The lattice parameter a and band gap tabulated here were calculated for 6 crystals with the cubic perovskite structure that contain bromine. The calculations used SCAN and were run in GPAW. The mean atomic mass is not a calculated result but follows directly from the chemical formula.

| crystal | mean atomic mass (u) | a (Å) | band gap (eV) |
|---|---|---|---|
| CsPbBr3 | 115.96 | 5.918 | 1.868 |
| KPbBr3 | 97.20 | 5.893 | 1.843 |
| CsCdBr3 | 97.01 | 5.525 | 1.343 |
| CsSnBr3 | 98.27 | 5.829 | 0.668 |
| CsGeBr3 | 89.05 | 5.540 | 0.667 |
| CsScBr3 | 83.52 | 5.429 | 0.000 |

Taken as a whole, the table suggests that a larger lattice parameter a usually accompanies a higher mean atomic mass. CsCdBr3 and CsGeBr3 illustrate an exception: the mean atomic mass of CsCdBr3 (97.01 u) is higher than that of CsGeBr3 (89.05 u), but the lattice parameter a of CsCdBr3 (5.525 Å) is smaller than that of CsGeBr3 (5.540 Å).